**Crystals of space group Pmm2 compared by volume per atom, maximum zone-centre phonon frequency without LO shift, shear modulus and minimum optical phonon frequency**

Below you'll find volume per atom, maximum zone-centre phonon frequency without LO shift, shear modulus and minimum optical phonon frequency for 13 crystals of space group Pmm2. These are calculated values (PET-OMAD-S, run in UPET 0.3.1).

```
crystal	volume per atom (Å³)	max. phonon at Γ, no LO shift (cm⁻¹)	shear modulus (GPa)	min. optical phonon at Γ (cm⁻¹)
Ti2Al5Mo	15.302	366	72.18	158.2
Ta5MoN6	10.510	591	196.96	117.2
Ta5NbN6	10.640	597	199.00	116.3
Ti3NbSi8	14.076	456	95.70	105.7
TiCu6Mo	12.417	274	66.20	101.7
TiVGe2	14.743	349	57.02	91.4
Si11Ge	20.228	501	49.52	84.8
Al7GaAs4P4	21.600	411	38.66	76.5
Cu6SiSn	12.690	273	46.44	74.5
Al3Ga3P5N	18.573	496	48.61	65.6
Ga3BSbP3	19.399	576	45.90	63.7
Al2CdAg5	16.576	241	35.56	57.9
AlIn3Sb3P	30.684	315	22.75	37.2
```

Of all the crystals listed, Ti2Al5Mo has the highest minimum optical phonon frequency and AlIn3Sb3P the lowest minimum optical phonon frequency: 158.2 cm⁻¹ and 37.2 cm⁻¹, respectively. As a rule, a higher shear modulus goes along with a higher minimum optical phonon frequency in this table, though it doesn't hold for every pair. It doesn't hold for Ta5NbN6 and Ti2Al5Mo. With 199.00 GPa against 72.18 GPa, Ta5NbN6 has the higher shear modulus of the two, yet its minimum optical phonon frequency (116.3 cm⁻¹) is lower than that of Ti2Al5Mo (158.2 cm⁻¹). The same thing happens with Al3Ga3P5N and Al7GaAs4P4. The shear modulus of Al3Ga3P5N is higher than that of Al7GaAs4P4 (48.61 GPa vs. 38.66 GPa), yet its minimum optical phonon frequency is lower (65.6 cm⁻¹ vs. 76.5 cm⁻¹). For the 3 crystals that contain molybdenum, the mean minimum optical phonon frequency is 125.7 cm⁻¹. For all the others it is 77.4 cm⁻¹. Bear in mind that some of these crystals exist only on paper, and calculations like these don't show which ones can be made.